A table of crystals that contain aluminium with their maximum zone-centre phonon frequency without LO shift, mean nearest-neighbour distance and minimum optical phonon frequency

For 10 crystals that contain aluminium, the maximum zone-centre phonon frequency without LO shift, mean nearest-neighbour distance and minimum optical phonon frequency given below were calculated with PET-OMat-S using UPET.

| crystal | max. phonon at Γ, no LO shift (cm⁻¹) | mean nearest-neighbour distance (Å) | min. optical phonon at Γ (cm⁻¹) |
|---|---|---|---|
| Ba2VAlO6 (Pmm2) | 685.1 | 2.0497 | −310.13 |
| YScAl2N4 (P4/mmm) | 736.3 | 2.1531 | −260.22 |
| YSc4AlN6 (P4mm) | 752.7 | 2.1627 | −206.35 |
| Al3Ru2W3 (Pmm2) | 370.2 | 2.6482 | −85.58 |
| Al4SiGeS10 (Pmn2_1) | 565.2 | 2.2246 | −52.06 |
| Al2B2SbN3 (Cm) | 1103.0 | 1.6967 | 12.11 |
| ScHfAl (P4/nmm) | 264.1 | 2.9456 | 70.63 |
| Al7Sn (P4/mmm) | 283.4 | 2.8746 | 76.25 |
| Mn2AlGa (Pmmm) | 319.1 | 2.6258 | 158.50 |
| AlCu (P4/mmm) | 255.9 | 2.6201 | 214.35 |

Of all entries, AlCu has the highest minimum optical phonon frequency (214.35 cm⁻¹) and Ba2VAlO6 has the lowest (−310.13 cm⁻¹). Comparing any two crystals, the one with the higher minimum optical phonon frequency usually has the lower maximum zone-centre phonon frequency without LO shift. Al2B2SbN3 and Ba2VAlO6 go against this tendency: Al2B2SbN3 has the higher minimum optical phonon frequency (12.11 cm⁻¹ against −310.13 cm⁻¹), yet its maximum zone-centre phonon frequency without LO shift, 1103.0 cm⁻¹, is higher than that of Ba2VAlO6, 685.1 cm⁻¹. Mn2AlGa and ScHfAl form a further exception: Mn2AlGa has the higher minimum optical phonon frequency (158.50 cm⁻¹ against 70.63 cm⁻¹), yet its maximum zone-centre phonon frequency without LO shift of 319.1 cm⁻¹ is higher than the 264.1 cm⁻¹ of ScHfAl. Some frequencies in this table are negative. A negative entry marks an imaginary frequency, so the structure is not stable as given.